Calculated ionisation energy, mean nearest-neighbour distance and band gap of films that contain selenium

In the table, 10 films that contain selenium are given with their ionisation energy, mean nearest-neighbour distance and band gap, which were obtained from PBEsol calculations in the unnamed code.

| crystal | crystal structure | film | ionisation energy (eV) | mean nearest-neighbour distance (Å) | band gap (eV) |
|---|---|---|---|---|---|
| AgSbSe(010) | Pnma | 4.3 Å | 4.96 | 2.53 | 0.4 |
| ZnCdHg4Se6(010) | Cm | 6.4 Å | 5.45 | 2.54 | 1.0 |
| Cd2SeS(110) | – | 8 Å, S at the surface | 5.26 | 2.57 | 0.4 |
| Hg5Te3Se2(110) | – | 12 Å, Se at the surface | 5.08 | 2.71 | 0.2 |
| Cd3SeS2(100) | Imm2 | 10.4 Å | 5.85 | 2.50 | 1.4 |
| MgZnSe2(10-10) | R-3m | 5.5 Å | 5.05 | 2.42 | 0.8 |
| Na3SbSe4(001) | I-43m | 18.5 Å | 5.62 | 2.69 | 1.0 |
| ZnCdSe2(11-20) | R3m | 4.1 Å | 5.78 | 2.42 | 2.1 |
| Zr5Se2O8(101) | – | 15 Å, Se at the surface | 5.95 | 2.18 | 1.3 |
| MgSn2Pb2Se5(010) | Imm2 | 12.0 Å | 4.11 | 2.76 | 0.5 |

The band gap of ZnCdSe2(11-20), 2.1 eV, is the largest value in the table. At the other end, 0.2 eV is obtained for Hg5Te3Se2(110). Crystals with a larger band gap tend to have a higher ionisation energy as well. An exception is found for MgSn2Pb2Se5(010) and Hg5Te3Se2(110): the band gap of MgSn2Pb2Se5(010) is larger (0.5 eV against 0.2 eV), yet its ionisation energy is lower (4.11 eV against 5.08 eV). Among the listed crystals, 3 contain zinc. Their mean band gap is 1.3 eV, against 0.7 eV for the others.